Calculations with RPBE in Quantum ESPRESSO gave the band gaps of 11 crystals that contain gallium, which are collected in this table. The crystal structures had been relaxed with PBE before these calculations. The mean atomic mass was obtained from the formula of each crystal, not from the calculations.

| crystal | band gap (eV) | mean atomic mass (u) |
|---|---|---|
| Al7GaN8 (P3m1) | 3.450 | 23 |
| ScAlGa2O6 (Cm) | 3.239 | 31 |
| Ba4TaGaO8 (C2/m) | 3.218 | 66 |
| Al2GaInO6 (P-6m2) | 2.040 | 33 |
| ScAlGaInN4 (Pm) | 2.020 | 39 |
| ScGa2InN4 (Pm) | 1.582 | 44 |
| GaInO3 (R32) | 1.542 | 47 |
| InGaZnO4 (R3m) | 1.280 | 45 |
| AlGa2As3 (P3m1) | 0.669 | 65 |
| BaGaNi2Si (I4mm) | 0.000 | 71 |
| LiGa2Ru (Heusler) | 0.000 | 62 |

A pair with nearly equal band gap was ScAlGa2O6, at 3.239 eV, and Ba4TaGaO8, at 3.218 eV. The mean atomic mass was 31 u for the first and 66 u for the second. Crystals with a larger band gap mostly had a lower mean atomic mass. One counterexample was Ba4TaGaO8, whose band gap of 3.218 eV was larger than that of InGaZnO4, at 1.280 eV. Its mean atomic mass, 66 u, was nevertheless higher than the 45 u found for InGaZnO4.